Calculated change in volume per atom and density of states near the Fermi level of gallium-doped crystals that contain titanium

In the following table, 11 gallium-doped crystals that contain titanium are compared by their change in volume per atom and density of states near the Fermi level, each value calculated with r2SCAN in the unnamed plane-wave code.

| crystal | crystal structure | defect | change in volume (%) | DOS within 0.4 eV of the Fermi level (states/eV per atom) |
|---|---|---|---|---|
| TiAlCo2 | Heusler | Ga-doped, cell of 32 atoms | -0.049 | 0.4 |
| Ti3TaSi3Ge | Pmm2 | Ga-doped, cell of 32 atoms | -0.195 | 0.5 |
| TiAl4Mo | Amm2 | Ga-doped, cell of 36 atoms | -0.021 | 0.6 |
| TiCoSi | P-62m | Ga-doped, cell of 27 atoms | 0.783 | 0.6 |
| ZrTiSi2 | Pmn2_1 | Ga-doped, cell of 32 atoms | 0.583 | 0.4 |
| Ti10Si3Ge3 | P-62m | Ga-doped, cell of 32 atoms | 0.536 | 0.6 |
| ZrTi3Si8 | Amm2 | Ga-doped, cell of 36 atoms | 0.356 | 0.3 |
| TiAl3 | Cu3Au type | Ga-doped, cell of 64 atoms | -0.062 | 0.5 |
| TiSiGe | F222 | Ga-doped, cell of 36 atoms | 0.628 | 0.4 |
| Ti | hcp | Ga-doped, cell of 36 atoms | -0.692 | 1.1 |
| TiAlCu2 | Heusler | Ga-doped, cell of 32 atoms | -0.113 | 0.4 |

With 0.783 %, Ga-doped TiCoSi shows the largest change in volume per atom of the set, whereas Ga-doped Ti, at -0.692 %, shows the smallest change in volume per atom. Here, density of states near the Fermi level and change in volume per atom vary without any clear connection between them. Averaged over the 6 crystals that contain silicon, the change in volume per atom is 0.449 %. For the remaining crystals the mean is -0.187 %.